# Band gaps of crystals that contain tellurium

For 13 crystals that contain tellurium, the band gaps were calculated at the TPSS level using VASP 6.6.1. The results are collected in the following table. Structural relaxation was carried out separately, with r2SCAN, prior to these calculations. Note on the columns: the mean atomic mass is obtained from the formula, not from the calculations.

| crystal | band gap (eV) | mean atomic mass (u) |
|---|---|---|
| NbTe (NiAs type) | 0.00 | 110 |
| Sn3TeSe2 (Immm) | 0.00 | 107 |
| TaNbTe8 (P422) | 0.00 | 129 |
| HgTe (zinc blende) | 0.00 | 164 |
| TlCu2Te2 (I4/mmm) | 0.00 | 117 |
| Cd4TeSeS2 (Pm) | 0.59 | 90 |
| Cd2TeSe (Pmn2_1) | 0.60 | 108 |
| Cd4TeSeS2 (Pmm2) | 0.62 | 90 |
| Cd4Te3Se (Pmm2) | 0.72 | 114 |
| Mg3Te2Se (C222) | 1.39 | 68 |
| MgZnTe2 (P3m1) | 1.50 | 86 |
| MgCdTe2 (P3m1) | 1.53 | 98 |
| Mg3ZnCd2Te6 (P31m) | 1.53 | 94 |

In general, the larger the band gap, the lower the mean atomic mass, although the trend is not strict. Compare Cd4Te3Se and Sn3TeSe2: the band gap is 0.72 eV for Cd4Te3Se and 0.00 eV for Sn3TeSe2, so Cd4Te3Se has the larger band gap. Its mean atomic mass, however, is higher: 114 u against 107 u. For the 4 entries that contain magnesium, the band gap averages 1.49 eV. For all other entries it averages 0.28 eV.